### Maximum atomic spin moment and mean nearest-neighbour distance of crystals of the CsCl type that contain cobalt, calculated values

Listed in this table are 7 crystals of the CsCl type that contain cobalt, together with their maximum atomic spin moment and mean nearest-neighbour distance. All values were calculated with PBEsol using Quantum ESPRESSO.

| crystal | max. spin moment of an atom (μB) | mean nearest-neighbour distance (Å) |
|---|---|---|
| FeCo | 2.775 | 2.4252 |
| MnCo | 2.631 | 2.4323 |
| CoGe | 0.722 | 2.4917 |
| CoPd | 2.025 | 2.5601 |
| CoPt | 1.987 | 2.5699 |
| TaCo | 1.149 | 2.6242 |
| HfCo | 0.467 | 2.6964 |

The values of mean nearest-neighbour distance lie between 2.4252 Å, found for FeCo, and 2.6964 Å, found for HfCo. A tendency is apparent: the mean nearest-neighbour distance is mostly smaller in those crystals where the maximum atomic spin moment is larger. An exception is found in CoPt and CoGe. The maximum atomic spin moment of CoPt is larger (1.987 μB against 0.722 μB), but its mean nearest-neighbour distance, at 2.5699 Å, is larger than that of CoGe, at 2.4917 Å.